# Films with (10-10) faces: electron affinity, band gap and ionisation energy

Here are electron affinity, band gap and ionisation energy for 15 films with (10-10) faces. Every value was calculated with PBE0@PBE, using GPAW 26.7.0. For the structures themselves, a prior relaxation with PBEsol was used.

```
crystal          crystal structure                     film  electron affinity (eV)  band gap (eV)  ionisation energy (eV)
BeO(10-10)                wurtzite                    4.7 Å                    0.84          7.769                     8.6
YF3(10-10)                   P-3m1                   17.0 Å                    0.97         10.204                    11.2
BaCl2(10-10)                 P-62m                   20.7 Å                    1.50          6.722                     8.2
SiC(10-10)                wurtzite         10.7 Å, H-capped                    1.56          4.359                     5.9
BN(10-10)                        –    9 Å, B at the surface                    1.64          5.953                     7.6
AlN(10-10)                wurtzite                    5.4 Å                    2.47          4.526                     7.0
Mg6Te5Se(10-10)              P-3m1                    7.1 Å                    2.69          2.366                     5.1
AlSb(10-10)               wurtzite                    3.8 Å                    2.70          3.245                     5.9
Zn2SeS(10-10)               P6_3mc                   16.8 Å                    3.24          3.377                     6.6
GaAs(10-10)               wurtzite                    6.9 Å                    3.30          2.369                     5.7
GaSb(10-10)                      –   8 Å, Sb at the surface                    3.42          1.739                     5.2
Pb3Te2Se(10-10)              P-3m1                   15.5 Å                    3.59          1.549                     5.1
CdPbS2(10-10)                 R-3m                    6.9 Å                    3.72          2.547                     6.3
Ga2SbAs(10-10)                   –   8 Å, As at the surface                    3.83          1.928                     5.8
CdSe(10-10)                      –  15 Å, Se at the surface                    4.13          2.475                     6.6
```

By and large, the band gap is larger for crystals whose ionisation energy is higher. CdSe(10-10) goes against this: its ionisation energy is higher than that of SiC(10-10) (6.6 eV against 5.9 eV), yet its band gap is smaller, 2.475 eV against 4.359 eV.